Crystals that contain aluminium: calculated minimum direct gaps

For 7 crystals that contain aluminium, the minimum direct gaps were calculated with WC using GPAW, and the results are collected in the table. The calculations started from crystal structures that had been relaxed with PBE. The column for mean atomic mass was filled in from the formulas, not from the calculations.

| crystal | structure | minimum direct gap (eV) | mean atomic mass (u) |
|---|---|---|---|
| LaYAl2O6 | P4/mmm | 3.45 | 37.8 |
| Al3InN4 | Pm | 1.95 | 31.5 |
| Al2CdTe4 | I-4 | 1.58 | 96.7 |
| AlInAs2 | R3m | 0.25 | 72.9 |
| GaAlN2 | P3m1 | 2.46 | 31.2 |
| Al3InO6 | Cm | 3.07 | 29.2 |
| Y2ScAlN4 | Pmm2 | 1.32 | 38.2 |

The mean atomic mass and the minimum direct gap mostly ran in opposite directions: crystals with a higher mean atomic mass generally showed a smaller minimum direct gap. The tendency did not hold for LaYAl2O6 and GaAlN2. Although the mean atomic mass of LaYAl2O6 was higher (37.8 u, compared with 31.2 u), its minimum direct gap came out larger (3.45 eV, compared with 2.46 eV).